# Calculated outward shift of the neighbours and defect formation energy for point defects in crystals that contain germanium

The following table gives the outward shift of the neighbours and defect formation energy for 8 point defects in crystals that contain germanium. These values come from SevenNet-l3i5 calculations carried out in SevenNet 0.13.0.

| crystal | crystal structure | defect | mean outward shift of neighbours (Å) | defect formation energy (eV) |
|---|---|---|---|---|
| Si5Ge | C2/m | Si vacancy (site 3 of 5), cell of 23 atoms | 0.23 | 2.6 |
| Ga4GeO8 | C2/m | Ga vacancy (6-fold site), cell of 25 atoms | 0.16 | 9.5 |
| HfGeO4 | Cmmm | Hf vacancy, cell of 47 atoms | 0.14 | 15.2 |
| Si3GeO8 | P2/m | Si vacancy (site 1 of 2), cell of 47 atoms | 0.13 | 14.0 |
| Ge2SiN4 | I-42d | Ge-on-Si antisite, cell of 28 atoms | 0.09 | 2.4 |
| La4InGe4Sn | P4/m | Sn-on-Ge antisite, cell of 30 atoms | 0.08 | 0.3 |
| Si2GeN4 | Pm | Ge-on-Si antisite (site 1 of 4), cell of 28 atoms | 0.08 | 2.5 |
| GeSn4Te5 | R-3m | Sn-on-Te antisite (site 3 of 3), cell of 30 atoms | −0.06 | 0.8 |

Crystals with a higher defect formation energy tend to have a larger outward shift of the neighbours as well. The Hf vacancy in HfGeO4 departs from this trend. Its defect formation energy is higher than that of the Si vacancy in Si5Ge (15.2 eV against 2.6 eV), yet its outward shift of the neighbours is smaller (0.14 Å against 0.23 Å). Values of the outward shift of the neighbours lie between −0.06 Å, for the Sn-on-Te antisite in GeSn4Te5, and 0.23 Å, for the Si vacancy in Si5Ge.

Energies are given for neutral defects, with the pure elements as the source and sink of exchanged atoms.